**Point defects in crystals that contain antimony: maximum shift of a host atom and outward shift of the neighbours**

The table covers 7 point defects in crystals that contain antimony. For each one it lists the maximum shift of a host atom and outward shift of the neighbours, as calculated in VASP 6.6.1 with PBE.

<table>
<tr><th>crystal</th><th>crystal structure</th><th>defect</th><th>max. shift of a host atom (Å)</th><th>mean outward shift of neighbours (Å)</th></tr>
<tr><td>GaInSbAs</td><td>Pm</td><td>Ga-on-In antisite (site 2 of 2), cell of 32 atoms</td><td>0.1</td><td>-0.13</td></tr>
<tr><td>AlGa2Sb3</td><td>P3m1</td><td>Al-on-Sb antisite (next to 3 Al and 1 Ga), cell of 24 atoms</td><td>0.2</td><td>-0.08</td></tr>
<tr><td>Al2SbP</td><td>P-4m2</td><td>Al-on-Sb antisite, cell of 32 atoms</td><td>0.2</td><td>-0.06</td></tr>
<tr><td>GaSb</td><td>wurtzite</td><td>Ga vacancy, cell of 35 atoms</td><td>0.4</td><td>-0.26</td></tr>
<tr><td>Ga2InSb3</td><td>P3m1</td><td>Ga vacancy (site 2 of 2), cell of 23 atoms</td><td>0.4</td><td>-0.27</td></tr>
<tr><td>LiSn2SbO6</td><td>R3</td><td>Li-on-Sn antisite (site 1 of 2), cell of 30 atoms</td><td>0.8</td><td>0.20</td></tr>
<tr><td>InBi2SbTe6</td><td>–</td><td>Sb-on-Te antisite (next to 2 Bi and 1 Sb), sheet, cell of 20 atoms</td><td>0.9</td><td>-0.20</td></tr>
</table>

If we sort the table by maximum shift of a host atom, the Sb-on-Te antisite in InBi2SbTe6 comes out on top with 0.9 Å and the Ga-on-In antisite in GaInSbAs at the bottom with 0.1 Å. In this table there is no clear relation between outward shift of the neighbours and maximum shift of a host atom. The 4 crystals that contain gallium have a mean maximum shift of a host atom of 0.3 Å. For the others the mean is 0.6 Å.